Calculations with r2SCAN, carried out in VASP, yielded the density of states near the Fermi level and work function of the 10 films that contain niobium shown in the table. The crystal structures had previously been relaxed with PBEsol.

```
crystal            crystal structure                     film  DOS within 0.2 eV of the Fermi level (states/eV per atom)  work function (eV)
Ta5NbN6(10-10)                 P-62m                    9.0 Å                                                      0.351               4.645
NbPSe(100)                      Immm                    5.1 Å                                                      0.645               4.549
Nb2CoCuSn2(11-20)               P3m1                    6.5 Å                                                      0.755               4.492
Zr3Nb3Al2(0001)                    –  10 Å, Nb at the surface                                                      1.063               4.343
Nb4CoSi(101)                  P4/mcc                    3.9 Å                                                      0.981               4.170
TiNbN2(11-20)                  P-6m2                    5.8 Å                                                      0.558               4.053
Nb2CS(11-20)                P6_3/mmc                    6.5 Å                                                      0.738               4.001
TiNbCu4(110)                    Amm2                    5.7 Å                                                      0.622               3.884
Nb3V(100)                       Pmma                    6.4 Å                                                      1.599               3.737
NbC(11-20)                  P6_3/mmc                    7.8 Å                                                      0.381               3.664
```

The work function ranges from 3.664 eV for NbC(11-20) to 4.645 eV for Ta5NbN6(10-10). The density of states near the Fermi level and the work function vary largely independently of each other in the table.